### Table of band gaps for crystals that contain iodine

Below are calculated values of band gaps for 6 crystals that contain iodine. The calculations used rev-vdW-DF2 in Quantum ESPRESSO. The column of mean atomic mass comes from the formula, not from the calculations.

<table>
<tr><th>crystal</th><th>structure</th><th>band gap (eV)</th><th>mean atomic mass (u)</th></tr>
<tr><td>W4PI</td><td>P4mm</td><td>0.00</td><td>148.87</td></tr>
<tr><td>HgI</td><td>zinc blende</td><td>0.00</td><td>163.75</td></tr>
<tr><td>CoNiPI</td><td>P3m1</td><td>0.00</td><td>68.88</td></tr>
<tr><td>Pb2AsI</td><td>Amm2</td><td>0.19</td><td>154.06</td></tr>
<tr><td>In2ICl</td><td>Amm2</td><td>1.02</td><td>98.00</td></tr>
<tr><td>TeI4</td><td>I4_1/amd</td><td>1.36</td><td>127.04</td></tr>
</table>

These data show no clear trend of band gap with mean atomic mass.